### Screening crystals that contain oxygen by band gap and effective electron mass

The table below lists the band gap and effective electron mass of 7 crystals that contain oxygen, calculated with optB88-vdW+U in VASP. The crystal structures used here had been relaxed beforehand with PBEsol. The mean atomic mass depends only on the formula, so it is not a result of the calculations.

```
crystal    structure  band gap (eV)  electron mass (mₑ)  mean atomic mass (u)
MgZnGe2O6         R3          3.296                0.29                    33
Ca2Zn2S3O       Pmm2          1.891                0.28                    40
MgHf2ZnO6         R3          4.781                0.44                    54
MgZnSn2O6         R3          2.299                0.25                    42
MgZnSi2O6         R3          4.984                0.40                    24
CaZnO2          Pmmn          3.078                0.32                    34
GdYSc2O6      Pmn2_1          4.458                1.76                    43
```

The largest band gap in the table, 4.984 eV, is found for MgZnSi2O6. At the other end, Ca2Zn2S3O has the smallest band gap, 1.891 eV. Sorting the table by band gap shows the effective electron mass mostly increasing along with it. The trend has exceptions. MgZnSi2O6 has a larger band gap than GdYSc2O6 (4.984 eV against 4.458 eV), yet its effective electron mass, 0.40 mₑ, is smaller than that of GdYSc2O6, 1.76 mₑ.